Crystals of space group Pnma and their effective hole mass, effective electron mass and volume per atom

So what's in the table: 15 crystals of space group Pnma, with effective hole mass, effective electron mass and volume per atom for each, worked out using PBEsol in VASP.

| crystal | hole mass (mₑ) | electron mass (mₑ) | volume per atom (Å³) |
|---|---|---|---|
| CsCNO | 3.175 | 0.57 | 23.46 |
| KTaO3 | 1.533 | 0.90 | 15.10 |
| MgHfO3 | 0.805 | 0.41 | 11.13 |
| LaInO3 | 1.048 | 0.47 | 13.93 |
| MgSiO3 | 1.401 | 0.43 | 8.19 |
| KPbBr3 | 1.846 | 0.61 | 32.50 |
| NaCaI3 | 1.035 | 0.83 | 38.44 |
| Ca3AsN | 0.246 | 0.32 | 20.94 |
| RbCaI3 | 0.725 | 0.73 | 40.41 |
| MnO2 | 2.895 | 1.59 | 9.84 |
| AlHO2 | 2.062 | 0.39 | 7.30 |
| PbF2 | 1.661 | 0.88 | 15.71 |
| K2ZrO3 | 2.320 | 0.52 | 17.60 |
| CsBaBr3 | 1.496 | 0.34 | 39.92 |
| Ag2HIO | 1.484 | 0.29 | 20.09 |

Between volume per atom and effective hole mass there's no clear relation in this table. Take the 9 crystals that contain oxygen: mean volume per atom 14.07 Å³. The others: mean volume per atom 31.32 Å³.